**Computed mean nearest-neighbour distance and density of crystals that contain vanadium**

For 10 crystals that contain vanadium, mean nearest-neighbour distance and density were calculated with r2SCAN in VASP 6.6.1. The table sums up what came out. Mean atomic mass is listed for reference only. It comes from the formula, not from the calculations.

| crystal | structure | mean atomic mass (u) | mean nearest-neighbour distance (Å) | density (g/cm³) |
|---|---|---|---|---|
| Ti3V3C2N4 | C2/m | 31 | 2.03 | 5.610 |
| NbVC2 | Imma | 42 | 2.15 | 6.849 |
| TiV3Cr8 | P-4m2 | 51 | 2.49 | 6.843 |
| VCr2 | cubic Laves | 52 | 2.49 | 6.999 |
| TiTaVC3 | I4mm | 53 | 2.10 | 8.589 |
| TiV3Mn8 | P-4m2 | 53 | 2.43 | 7.531 |
| VRu | CsCl type | 76 | 2.59 | 9.448 |
| Ta2V3Si | P6_3/mmc | 90 | 2.59 | 10.290 |
| V3Bi2 | R-3m | 114 | 2.68 | 9.908 |
| VIr2W | Imma | 155 | 2.56 | 17.808 |

The mean nearest-neighbour distance is largest for V3Bi2, at 2.68 Å, and smallest for Ti3V3C2N4, at 2.03 Å. In most cases a larger mean nearest-neighbour distance goes along with a higher mean atomic mass. Compare TiV3Cr8 with TiTaVC3: TiV3Cr8 has the larger mean nearest-neighbour distance, 2.49 Å against 2.10 Å, and still its mean atomic mass is lower, 51 u against 53 u.